Scope: 11 crystals of space group I-4. Quantities: linear thermal expansion coefficient at 300 K, entropy at 298 K and Poisson's ratio. Method: PET-OMAD-S, run in UPET 0.3.1. Calculations of this kind say nothing about whether each crystal can be made, and some of these crystals exist only on paper.

```json
[
  {"crystal": "Sr2WMoO8", "linear thermal expansion at 300 K (×10⁻⁶/K)": 12.0, "entropy at 298 K (J/(K·mol of atoms))": 24, "Poisson's ratio": 0.3024},
  {"crystal": "AlGaCu2Se4", "linear thermal expansion at 300 K (×10⁻⁶/K)": 7.2, "entropy at 298 K (J/(K·mol of atoms))": 36, "Poisson's ratio": 0.3265},
  {"crystal": "Ca2WMoO8", "linear thermal expansion at 300 K (×10⁻⁶/K)": 13.1, "entropy at 298 K (J/(K·mol of atoms))": 21, "Poisson's ratio": 0.3207},
  {"crystal": "Sc2CdSe4", "linear thermal expansion at 300 K (×10⁻⁶/K)": -4.6, "entropy at 298 K (J/(K·mol of atoms))": 41, "Poisson's ratio": 0.3436},
  {"crystal": "GaInCu2Se4", "linear thermal expansion at 300 K (×10⁻⁶/K)": 7.2, "entropy at 298 K (J/(K·mol of atoms))": 39, "Poisson's ratio": 0.3372},
  {"crystal": "GaInCu2Te4", "linear thermal expansion at 300 K (×10⁻⁶/K)": 8.4, "entropy at 298 K (J/(K·mol of atoms))": 42, "Poisson's ratio": 0.3220},
  {"crystal": "Ga2HgSe4", "linear thermal expansion at 300 K (×10⁻⁶/K)": 9.9, "entropy at 298 K (J/(K·mol of atoms))": 40, "Poisson's ratio": 0.2657},
  {"crystal": "ZnGaInSe4", "linear thermal expansion at 300 K (×10⁻⁶/K)": 16.8, "entropy at 298 K (J/(K·mol of atoms))": 38, "Poisson's ratio": 0.2572},
  {"crystal": "Ba2WMoO8", "linear thermal expansion at 300 K (×10⁻⁶/K)": 13.6, "entropy at 298 K (J/(K·mol of atoms))": 26, "Poisson's ratio": 0.3202},
  {"crystal": "ZnAlGaSe4", "linear thermal expansion at 300 K (×10⁻⁶/K)": 10.4, "entropy at 298 K (J/(K·mol of atoms))": 35, "Poisson's ratio": 0.2380},
  {"crystal": "LiIn2AgTe4", "linear thermal expansion at 300 K (×10⁻⁶/K)": 12.4, "entropy at 298 K (J/(K·mol of atoms))": 44, "Poisson's ratio": 0.3133}
]
```

The Poisson's ratio is highest for Sc2CdSe4, at 0.3436, and lowest for ZnAlGaSe4, at 0.2380. Crystals with a larger linear thermal expansion coefficient at 300 K mostly have a lower Poisson's ratio. The tendency does not hold for Ca2WMoO8 and Ga2HgSe4. Although Ca2WMoO8 has the larger linear thermal expansion coefficient at 300 K, 13.1 ×10⁻⁶/K against 9.9 ×10⁻⁶/K, its Poisson's ratio of 0.3207 is higher than the 0.2657 of Ga2HgSe4. The comparison of Ba2WMoO8 with ZnAlGaSe4 gives another exception. The values of linear thermal expansion coefficient at 300 K are 13.6 ×10⁻⁶/K for Ba2WMoO8 and 10.4 ×10⁻⁶/K for ZnAlGaSe4, and those of Poisson's ratio are 0.3202 and 0.2380. The linear thermal expansion coefficient at 300 K of Ba2WMoO8 is thus larger, while its Poisson's ratio is higher. Averaged over the 3 crystals that contain copper, the Poisson's ratio is 0.3286. Over the remaining crystals it is 0.2951.